## Crystals of the WC type and their maximum zone-centre phonon frequency without LO shift and lattice parameter c

The table below holds 9 crystals of the WC type. Its columns give the maximum zone-centre phonon frequency without LO shift and lattice parameter c. The values come from calculations with PET-MAD-S 1.6 in UPET.

```
crystal  max. phonon at Γ, no LO shift (cm⁻¹)  c (Å)
ZrAl                                      329  5.013
TaN                                       502  2.870
AlIn                                      220  5.084
AuRu                                      202  4.583
CuRu                                      244  4.337
NbAs                                      275  3.511
HgPb                                       82  5.265
NbP                                       353  3.353
NbN                                       514  2.885
```

Of all crystals in the table, NbN has the highest maximum zone-centre phonon frequency without LO shift, at 514 cm⁻¹. The lowest maximum zone-centre phonon frequency without LO shift belongs to HgPb, at 82 cm⁻¹. Look at the maximum zone-centre phonon frequency without LO shift and the lattice parameter c side by side. Where the maximum zone-centre phonon frequency without LO shift is higher, the lattice parameter c is mostly smaller. ZrAl and CuRu do not fit the tendency. ZrAl has a higher maximum zone-centre phonon frequency without LO shift (329 cm⁻¹, against 244 cm⁻¹ for CuRu). Its lattice parameter c is larger all the same (5.013 Å, against 4.337 Å). The series NbN 514 cm⁻¹, NbP 353 cm⁻¹, NbAs 275 cm⁻¹ replaces one element by the next one down its group. The maximum zone-centre phonon frequency without LO shift goes down every time.